8 crystals that contain selenium listed. Their band gap, elastic constant C12 and elastic constant C13 were calculated with r2SCAN, run in the unnamed plane-wave code.

| crystal | structure | band gap (eV) | C12 (GPa) | C13 (GPa) |
|---|---|---|---|---|
| BeCd2Se2S | I-4m2 | 1.722 | 31.1 | 53.15 |
| GaInAg2Se4 | I-4 | 0.617 | 47.7 | 47.76 |
| Ga4GeSb2Se | I-42m | 0.327 | 39.9 | 38.43 |
| Cd6Se5S | R3 | 1.168 | 45.1 | 38.17 |
| ZnAlSbSe | R3m | 0.592 | 34.2 | 30.88 |
| MgHgTeSe | P3m1 | 0.722 | 36.8 | 27.43 |
| Ge2SeS3 | R-3m | 0.220 | 33.4 | 26.33 |
| ZrHfSe4 | I-4m2 | 0.325 | 33.1 | 17.81 |

The band gap of BeCd2Se2S is the largest here, 1.722 eV. That of Ge2SeS3 is the smallest, 0.220 eV. Where the band gap is larger, the elastic constant C13 is mostly higher as well.

Not all pairs follow. For MgHgTeSe, band gap is 0.722 eV and elastic constant C13 is 27.43 GPa. For Ga4GeSb2Se, band gap is 0.327 eV and elastic constant C13 is 38.43 GPa. So the larger band gap comes with the lower elastic constant C13 here. Ga4GeSb2Se and ZrHfSe4 have nearly the same band gap (0.327 eV and 0.325 eV). Their elastic constants C13 differ clearly: 38.43 GPa and 17.81 GPa. Average band gap: 1.037 eV over the 3 crystals that contain sulfur, 0.517 eV over all others.

Not all of these crystals may be possible to make. Calculations of this kind cannot tell. Some are only known on paper.